# Crystals that contain bromine: volumes per atom

We begin with a table of 18 crystals that contain bromine and their volumes per atom. The values come from calculations with PBE, carried out in the unnamed plane-wave code. We should keep in mind that the mean atomic mass is taken from the formula. It is not a calculated result.

```
crystal,structure,mean atomic mass (u),volume per atom (Å³)
K2Br,I4/mmm,52.7,45.52
Be3Br,Cm,26.7,15.48
B3Bi2Br,R3m,88.4,24.80
AgBr3,I4/mmm,86.9,33.85
Ag3BrCl2,P6/mmm,79.1,23.98
CdBr3,P-6m2,88.0,39.73
B3C2Br,P4mm,22.7,14.17
SrBr2,anatase,82.5,44.15
Sn3Br,P6/mmm,109.0,29.78
Si3Br,P4/mmm,41.0,18.23
Cs4Br,Pm-3m,122.3,86.35
Bi2Br3,R-3c,131.5,34.10
La5PdBr2,P6/mmm,120.1,28.83
Be2Br,Pnnm,32.6,17.74
ScHBr2,P4/mmm,51.4,27.30
LiBr,wurtzite,43.4,25.65
Bi3Br2,P-6m2,157.3,65.08
KBr,R3m,59.5,51.49
```

Crystals with a higher mean atomic mass tend to have a larger volume per atom as well. The tendency is not without exceptions. Compare La5PdBr2 with KBr: the mean atomic mass of La5PdBr2, 120.1 u, is higher than the 59.5 u of KBr, and yet the volume per atom of La5PdBr2, 28.83 Å³, is smaller than that of KBr, 51.49 Å³.

Cs4Br and La5PdBr2 have nearly the same mean atomic mass (122.3 u and 120.1 u), but clearly different volumes per atom: 86.35 Å³ and 28.83 Å³. The volume per atom ranges from 14.17 Å³ for B3C2Br to 86.35 Å³ for Cs4Br.